## Calculation record: density, mean nearest-neighbour distance and minimum direct gap of crystals that contain tellurium

The following table holds the density, mean nearest-neighbour distance and minimum direct gap of 13 crystals that contain tellurium. The values come from calculations in VASP with TM. The calculations do not determine the mean atomic mass, which the formula gives.

\begin{tabular}{lrrrrr}
\hline
crystal & structure & density (g/cm³) & mean nearest-neighbour distance (Å) & mean atomic mass (u) & minimum direct gap (eV) \\
\hline
TeO2 & P4\_12\_12 & 6.159 & 1.9130 & 53 & 3.12 \\
Mg3BeTe4 & P-43m & 4.088 & 2.5872 & 74 & 2.59 \\
ZnTe & R3m & 5.755 & 2.6205 & 96 & 1.64 \\
BeCd5Te4Se2 & P3m1 & 5.671 & 2.6475 & 103 & 0.51 \\
Mg2GaAgTe4 & I-42m & 4.857 & 2.6793 & 92 & 1.56 \\
Mg3ZnTe4 & P-43m & 4.235 & 2.6988 & 81 & 2.19 \\
Cd5HgTe4Se2 & P3m1 & 6.107 & 2.7407 & 119 & 0.27 \\
MgTe & wurtzite & 3.804 & 2.7810 & 76 & 2.85 \\
MgTe & zinc blende & 3.807 & 2.7815 & 76 & 2.79 \\
Mg3CdTe4 & P-43m & 4.321 & 2.7844 & 87 & 2.19 \\
Mg3HgTe4 & P-43m & 4.858 & 2.7848 & 98 & 1.45 \\
MgTe & rock salt & 4.930 & 2.9466 & 76 & 2.51 \\
Pb4TeSe3 & Cmmm & 8.232 & 3.0772 & 149 & 0.26 \\
\hline
\end{tabular}

Crystals with a higher mean atomic mass tend to have a smaller minimum direct gap. The tendency does not hold for MgTe (wurtzite) compared with Mg3BeTe4. Although the mean atomic mass of MgTe (wurtzite) is higher, at 76 u against 74 u, its minimum direct gap of 2.85 eV is larger than the 2.59 eV of Mg3BeTe4. The mean minimum direct gap is 0.35 eV among the 3 crystals that contain selenium and 2.29 eV among the others.